Using the unnamed code at the rVV10 level, I obtained the distance to the site's neighbours and change in volume per atom for 13 point defects in crystals that contain selenium, as tabulated below.

| crystal | crystal structure | defect | mean distance to neighbours (Å) | change in volume (%) |
|---|---|---|---|---|
| GeSb2Te2Se2 | R3m | 5.56% As | 2.81 | -0.27 |
| HfTiSe2S2 | P3m1 | As-doped, cell of 24 atoms | 2.68 | -0.85 |
| WMo3Te7Se | P3m1 | 14.3% Sb | 2.81 | -1.38 |
| HfSe2 | CdI2 type | 25% Ru | 2.61 | -5.76 |
| InSe | P6_3/mmc | 6.25% Re | 2.77 | -2.90 |
| ZrTiSe4 | P2/m | S-doped, cell of 24 atoms | 2.50 | -0.70 |
| HgSe | P3_221 | Si-doped, cell of 24 atoms | 2.59 | -2.67 |
| GeSb2Se4 | R3m | Ga-doped, cell of 28 atoms | 2.47 | 0.97 |
| WMo2Te4Se2 | P-6m2 | As-doped, cell of 36 atoms | 2.58 | -0.98 |
| GaGe2SbTe4Se | P3m1 | Bi-doped, cell of 36 atoms | 3.17 | 0.68 |
| MoSe2 | P6_3/mmc | Y-doped, cell of 24 atoms | 2.75 | 4.19 |
| GeSe | Pnma | Sn-doped, cell of 32 atoms | 2.79 | 0.43 |
| W4Te3Se5 | Cm | V-doped, cell of 24 atoms | 2.55 | -0.54 |

At the upper end of the change in volume per atom values lies Y-doped MoSe2 with 4.19 %. At the lower end lies HfSe2 with 25% Ru with -5.76 %. I find no clear relation between the distance to the site's neighbours and the change in volume per atom in this set. Although the distance to the site's neighbours of InSe with 6.25% Re (2.77 Å) is close to that of Y-doped MoSe2 (2.75 Å), their changes in volume per atom differ markedly, at -2.90 % and 4.19 %.